# Calculated densities of states near the Fermi level of crystals of four elements

For 11 crystals of four elements, the densities of states near the Fermi level were calculated with HSE06, using VASP, and are collected in the table that follows. Before these calculations, the structures were relaxed with a different method, r2SCAN. It should be kept in mind that the mean atomic mass follows from the formula alone and is not a computed result.

\begin{tabular}{lrrr}
\hline
crystal & structure & mean atomic mass (u) & DOS within 0.2 eV of the Fermi level (states/eV per atom) \\
\hline
Ti2NbSiC4 & P3m1 & 33.1 & 0.36 \\
NiPd2IrSi4 & Pm & 72.0 & 0.16 \\
Lu4Sb2AsP & P2/m & 131.2 & 0.09 \\
Zr2V2C3N & R-3m & 41.8 & 0.26 \\
Ba2CuAuAs2 & P-6m2 & 114.2 & 0.02 \\
TiTaMoC3 & P3m1 & 60.1 & 0.26 \\
SrZrPI & R3m & 84.2 & 0.25 \\
BaSrTa2O6 & P4/mmm & 68.3 & 0.18 \\
ZrNbWC3 & P3m1 & 67.3 & 0.26 \\
CoNiPd2Si4 & Pm & 55.4 & 0.17 \\
HfTiCN & R3m & 63.1 & 0.24 \\
\hline
\end{tabular}

On the whole, crystals with a higher mean atomic mass have a lower density of states near the Fermi level. Consider, as a counterexample, SrZrPI and CoNiPd2Si4. The mean atomic mass is 84.2 u for SrZrPI and 55.4 u for CoNiPd2Si4, whereas the density of states near the Fermi level is 0.25 states/eV per atom and 0.17 states/eV per atom, so the density of states near the Fermi level of SrZrPI is higher despite its higher mean atomic mass. Of the crystals in the table, Ti2NbSiC4 has the highest density of states near the Fermi level, at 0.36 states/eV per atom, and Ba2CuAuAs2 the lowest, at 0.02 states/eV per atom. The mean density of states near the Fermi level is 0.28 states/eV per atom among the 5 crystals that contain carbon and 0.14 states/eV per atom among the rest.